### Band gaps of crystals that contain magnesium from calculation

Calculations with PBE in FLEUR supplied the band gaps shown here for 9 crystals that contain magnesium. Prior to these calculations, PBE+D3(BJ) was used to relax the structures. The mean atomic mass needs no calculation beyond the formula itself.

\begin{tabular}{lrrr}
\hline
crystal & structure & mean atomic mass (u) & band gap (eV) \\
\hline
MgI2 & CdI2 type & 92.70 & 3.50 \\
MgCl2 & R-3m & 31.74 & 5.59 \\
MgZnI4 & P2/m & 99.55 & 1.97 \\
MgSn3O4 & Amm2 & 55.55 & 0.92 \\
MgSnO2 & P4mm & 43.75 & 1.46 \\
MgZnCl4 & P2/m & 38.58 & 4.36 \\
MgZnBr4 & P2/m & 68.22 & 3.32 \\
CaMgCd2Cl8 & P2/m & 47.73 & 3.82 \\
MgCl2 & CdI2 type & 31.74 & 5.57 \\
\hline
\end{tabular}

Across the table, mean atomic mass mostly falls as band gap increases, so a larger band gap tends to mean a lower mean atomic mass. MgI2 and MgSnO2 run against this tendency: MgI2 has the larger band gap of the two (3.50 eV against 1.46 eV), yet its mean atomic mass is higher (92.70 u against 43.75 u). Values of band gap range from 0.92 eV for MgSn3O4 up to 5.59 eV for MgCl2 (R-3m).